### Summary of distance to the site's neighbours and change in volume per atom in point defects in crystals that contain tin

Below are distance to the site's neighbours and change in volume per atom of 13 point defects in crystals that contain tin, all computed with PET-OMat-S using UPET.

| crystal | crystal structure | defect | mean distance to neighbours (Å) | change in volume (%) |
|---|---|---|---|---|
| Li2Sn5 | P4/mbm | 5% Bi | 3.1355 | 1.26 |
| Cu2ZnSnSe4 | I-42m | 6.25% Ge | 2.5034 | 0.04 |
| ZrNi4Sn | F-43m | Ga-doped, cell of 24 atoms | 2.8548 | -1.42 |
| Cu2ZnSnS4 | I-42m | Au-doped, cell of 40 atoms | 2.5896 | 1.36 |
| SnC | Pnnm | 25% As | 2.1598 | -3.60 |
| ZnHgSn2Sb4 | I-4 | In-doped, cell of 32 atoms | 2.8597 | -0.40 |
| SnS2 | Fd-3m | Mo-doped, cell of 48 atoms | 2.4698 | 0.06 |
| TiSn3S8 | R-3m | Al-doped, cell of 24 atoms | 2.4644 | -2.61 |
| Zr2AuIrSn2 | R3m | Ru-doped, cell of 24 atoms | 2.7259 | 0.11 |
| Si5Ge2SnC4 | P3m1 | As-doped, cell of 36 atoms | 2.3895 | 4.51 |
| CdSnO3 | R-3 | Sb-doped, cell of 40 atoms | 2.0406 | 0.19 |
| Ge11Sn5 | P3m1 | 20% Bi | 2.8275 | 2.65 |
| KLiSnN2 | P-4m2 | Sb-doped, cell of 30 atoms | 2.0744 | 0.69 |

No clear link between the distance to the site's neighbours and the change in volume per atom appears here. The distance to the site's neighbours of Ga-doped ZrNi4Sn (2.8548 Å) is close to that of Ge11Sn5 with 20% Bi (2.8275 Å), while the changes in volume per atom differ clearly (-1.42 % and 2.65 %).